r2SCAN+D3(BJ) calculations performed in the unnamed code provide the density of states near the Fermi level and change in volume per atom of the 8 point defects in crystals that contain tantalum collected here.

| crystal | crystal structure | defect | DOS within 0.4 eV of the Fermi level (states/eV per atom) | change in volume (%) |
|---|---|---|---|---|
| Ta2Sn3Se10 | C2/m | Bi-doped, cell of 30 atoms | 0.248 | 1.311 |
| Hf2TiTaSe8 | C2/m | Te-doped, cell of 36 atoms | 0.351 | 1.177 |
| Ti3Ta3Cu2Ru4 | P-3m1 | 16.7% Sc | 0.482 | 1.023 |
| Ba3TiTa2O9 | P-3m1 | N-doped, cell of 45 atoms | 0.230 | 0.026 |
| TaS2 | R3m | 25% Nb | 0.519 | -0.054 |
| TaW2MoS8 | Pmm2 | Cl-doped, cell of 24 atoms | 0.124 | -0.064 |
| TaSn2Se4S2 | P3m1 | N-doped, cell of 36 atoms | 0.240 | -0.349 |
| TaSe2 | P-6m2 | S-doped, cell of 36 atoms | 0.635 | -0.399 |

The change in volume per atom shows no systematic dependence on the density of states near the Fermi level for these crystals.